# Overview of the density of states near the Fermi level and work function of films that contain carbon

The following table contains calculated density of states near the Fermi level and work function for 11 films that contain carbon. The calculations were done with WC in GPAW 26.7.0. The crystal structures had been relaxed with PBE before these calculations.

| crystal | crystal structure | film | DOS within 0.2 eV of the Fermi level (states/eV per atom) | work function (eV) |
|---|---|---|---|---|
| TaNbC2(11-20) | P-6m2 | 7.4 Å | 0.544 | 4.1 |
| WSiC2(11-20) | R3m | 9.3 Å | 0.401 | 4.7 |
| TaC(001) | rock salt | 4.5 Å | 0.371 | 3.4 |
| Zr2BC(10-10) | R-3m | 3.9 Å | 0.368 | 3.6 |
| TiC(110) | rock salt | 12.3 Å | 0.365 | 3.9 |
| HfTa2C3(001) | – | 10 Å, Ta at the surface | 0.359 | 4.4 |
| HfTaWC3(001) | – | 10 Å, W at the surface | 0.342 | 4.8 |
| ZrTa2C3(10-10) | P-3m1 | 11.1 Å | 0.280 | 4.5 |
| HfC(110) | rock salt | 6.6 Å | 0.243 | 3.3 |
| HfNbC2(010) | Pmmn | 9.1 Å | 0.233 | 3.9 |
| ZrC(001) | rock salt | 9.4 Å | 0.183 | 4.0 |

In this set, the density of states near the Fermi level is highest for TaNbC2(11-20) and lowest for ZrC(001). The density of states near the Fermi level and the work function do not appear to be related in any clear way here.